Below are 10 sheets that contain iodine. For each one, the table shows the in-plane Young's modulus and band gap that come out of our PBEsol calculations in the unnamed plane-wave code.

| crystal | in-plane Young's modulus (N/m) | band gap (eV) |
|---|---|---|
| PbICl | 13 | 2.657 |
| Pb3I5Cl | 13 | 2.519 |
| PbI2 | 14 | 2.447 |
| Ba3ICl5 | 16 | 4.949 |
| Cd3ICl5 | 26 | 3.533 |
| BaIF | 39 | 4.204 |
| Ba3SrI4F4 | 40 | 4.150 |
| BaSrI2F2 | 42 | 4.357 |
| BaSr3I4F4 | 46 | 4.378 |
| SrIF | 50 | 4.541 |

Averaging the in-plane Young's modulus over the 5 crystals that contain fluorine gives 43 N/m. Over the remaining crystals it gives 16 N/m. If we compare any two crystals, the one with the higher in-plane Young's modulus most often has the larger band gap as well. Compare Ba3SrI4F4 with Ba3ICl5. With 40 N/m against 16 N/m, Ba3SrI4F4 has the higher in-plane Young's modulus, yet its band gap of 4.150 eV comes out smaller than the 4.949 eV we find for Ba3ICl5.